Crystals of space group P-6m2 that contain ruthenium: Poisson's ratio, shear modulus, minimum optical phonon frequency and transverse speed of sound

Each row of the table is one of 6 crystals of space group P-6m2 that contain ruthenium, and the columns give the Poisson's ratio, shear modulus, minimum optical phonon frequency and transverse speed of sound. All values come from calculations with SevenNet-0, run in SevenNet.

| crystal | Poisson's ratio | shear modulus (GPa) | min. optical phonon at Γ (cm⁻¹) | transverse speed of sound (km/s) |
|---|---|---|---|---|
| Al5Co3Ru2 | 0.33 | 42.3 | 36 | 2.6 |
| Ir3Ru7 | 0.43 | 41.6 | 23 | 1.7 |
| Zn5Co3Ru2 | 0.42 | 18.7 | 15 | 1.5 |
| Co3Ag5Ru2 | 0.37 | 37.4 | 18 | 1.9 |
| Co3Ni5Ru2 | 0.39 | 53.3 | 32 | 2.4 |
| CoNiRu2 | 0.39 | 55.0 | 75 | 2.3 |

The minimum optical phonon frequency ranges from 15 cm⁻¹ for Zn5Co3Ru2 to 75 cm⁻¹ for CoNiRu2. The shear modulus and the minimum optical phonon frequency tend to go together in this table: a higher shear modulus usually comes with a higher minimum optical phonon frequency. Not every pair follows the trend. Co3Ni5Ru2, whose shear modulus is higher than that of Al5Co3Ru2 (53.3 GPa versus 42.3 GPa), has a minimum optical phonon frequency of 32 cm⁻¹, which is lower than the 36 cm⁻¹ found for Al5Co3Ru2.